Work function and density of states near the Fermi level of films that contain rhodium

I ran PBEsol calculations in Quantum ESPRESSO on 7 films that contain rhodium to get their work function and density of states near the Fermi level. The table gives the results. Before these calculations I relaxed the structures with PBE.

```
crystal,crystal structure,film,work function (eV),DOS within 0.2 eV of the Fermi level (states/eV per atom)
Rh3IrSi4(010),–,"9 Å, Ir at the surface",4.8,0.3
RhSi(010),–,"9 Å, Rh at the surface",4.6,0.3
LaRhSi3(100),I4mm,8.6 Å,4.0,0.5
Al2NiRh(110),P4/mmm,8.4 Å,4.9,0.5
RhO2(001),rutile,9.3 Å,5.5,0.7
AuPtRh(0001),–,"14 Å, Au at the surface",5.3,1.6
Pt2Rh(0001),–,"14 Å, Pt at the surface",5.7,2.0
```

Crystals with a higher density of states near the Fermi level mostly have a larger work function as well, though not without exceptions. Compare LaRhSi3(100) with Rh3IrSi4(010): the first has the higher density of states near the Fermi level (0.5 states/eV per atom against 0.3 states/eV per atom) and still the smaller work function (4.0 eV against 4.8 eV). For the 3 entries that contain silicon, the mean density of states near the Fermi level comes to 0.4 states/eV per atom, compared with 1.2 states/eV per atom for all others.